In the table below are the quasiparticle mass enhancement and maximum instantaneous d-shell moment of 11 crystals of two elements. These values were not taken from elsewhere but calculated by us with PBEsol+DMFT in w2dynamics. The geometries entering these calculations come from an earlier relaxation with r2SCAN. The calculations assume a paramagnet at 600 K. No calculation stands behind the mean atomic mass, which we obtained from the formula of each crystal.

```
crystal    structure  mass enhancement  max. instantaneous moment of a d shell (μB)  mean atomic mass (u)
MnN      zinc blende              2.81                                          2.3                    34
MoB2            R-3m              1.08                                          1.7                    39
Ti4O           Pm-3m              1.24                                          1.7                    41
VS         NiAs type              1.52                                          2.0                    42
V3Al           Pm-3n              1.42                                          1.9                    45
NbAl          P4/mmm              1.10                                          1.7                    60
NbS           I4_1md              1.11                                          1.7                    62
V7Pt           Im-3m              1.30                                          1.9                    69
TiPt            R-3m              1.19                                          1.6                   121
VAu           P4/nmm              1.75                                          2.1                   124
IrRu          P4/nmm              1.11                                          1.6                   147
```

Of all the entries, MnN shows the largest quasiparticle mass enhancement, namely 2.81, and MoB2 the smallest, namely 1.08. There is a general tendency for the quasiparticle mass enhancement to be larger where the maximum instantaneous d-shell moment is larger, even if not every crystal follows it. This tendency does not hold everywhere. MoB2 has a larger maximum instantaneous d-shell moment than TiPt (1.7 μB against 1.6 μB), yet its quasiparticle mass enhancement of 1.08 is smaller than the 1.19 of TiPt.